**Calculated values of density and lattice parameter a for crystals of space group P-6m2 that contain selenium**

We calculate the density and lattice parameter a of 8 crystals of space group P-6m2 that contain selenium with rVV10 in VASP 6.6.1, and the table below gives the results. We add the mean atomic mass from the formula. It is not a result of the calculations.

```
crystal    density (g/cm³)  a (Å)  mean atomic mass (u)
Ti3MoSe8               5.4  3.490                 72.61
WSn3Se4S4              5.8  3.623                 82.01
W3MoSe8                8.2  3.360                106.60
MoSn3Se8               6.0  3.766                 90.32
PtMoSe4                7.6  3.462                101.15
ZrMoSe4                5.9  3.551                 83.84
WMo3Se8                7.1  3.361                 91.95
InSe                   5.2  4.127                 96.90
```

The lattice parameter a ranges from 3.360 Å for W3MoSe8 to 4.127 Å for InSe. As a tendency, the table pairs a higher density with a smaller lattice parameter a.

MoSn3Se8 and Ti3MoSe8 go against this tendency. The density of MoSn3Se8 is higher (6.0 g/cm³ against 5.4 g/cm³), yet its lattice parameter a is larger (3.766 Å against 3.490 Å). Averaged over the 3 crystals that contain tungsten, the lattice parameter a is 3.448 Å, against 3.679 Å for the remaining crystals.